## Overview of mean nearest-neighbour distance, formation energy, effective electron mass and density for crystals of three elements

You'll find 7 crystals of three elements listed below together with their mean nearest-neighbour distance, formation energy, effective electron mass and density, each calculated with LDA using SIESTA.

```
crystal          structure  mean nearest-neighbour distance (Å)  formation energy (eV/atom)  electron mass (mₑ)  density (g/cm³)
YTaO4                 P2/c                               1.9620                       -3.75                1.57              7.9
MgGeO2                  Cm                               1.9773                       -2.11                0.92              4.7
AlB4N5                  Cm                               1.4656                       -1.51                0.80              2.7
Cd2HgF6               C2/c                               2.3033                       -2.28                0.35              7.8
Ag2ICl                P3m1                               2.5823                       -0.43                0.21              5.6
BaCa2Sb2             P-3m1                               3.1710                       -1.14                0.48              4.2
HfPbO3    cubic perovskite                               2.2081                       -2.95                0.26             10.6
```

On the whole, crystals with a higher formation energy have a lower density, though not without exceptions. Ag2ICl goes against this: its formation energy is higher than that of AlB4N5 (-0.43 eV/atom against -1.51 eV/atom), yet its density is higher (5.6 g/cm³ against 2.7 g/cm³). The 3 crystals that contain oxygen have a mean formation energy of -2.94 eV/atom, compared with -1.34 eV/atom for the rest.